Table of minimum direct gaps for crystals that contain phosphorus

The minimum direct gaps of 8 crystals that contain phosphorus were calculated with PBEsol, using FLEUR, and are collected in the table. Structural relaxation had been carried out beforehand with PBE. The mean atomic mass is not a calculated result. It follows from the formula.

| crystal | structure | minimum direct gap (eV) | mean atomic mass (u) |
|---|---|---|---|
| NaScPBr | R3m | 2.16 | 44.7 |
| KScPBr | R3m | 2.10 | 48.7 |
| RbScPBr | R3m | 2.06 | 60.3 |
| CsScPBr | R3m | 1.78 | 72.2 |
| Al5As2P3 | I-4m2 | 1.46 | 37.8 |
| B2PN | R3m | 1.31 | 16.7 |
| Sr4P2O | I4/mmm | 1.23 | 61.2 |
| Ga2InP3 | Imm2 | 0.95 | 57.9 |

No clear link between the mean atomic mass and the minimum direct gap can be seen here. Splitting the table, the 4 crystals that contain bromine average 2.02 eV in minimum direct gap, while the others average 1.24 eV.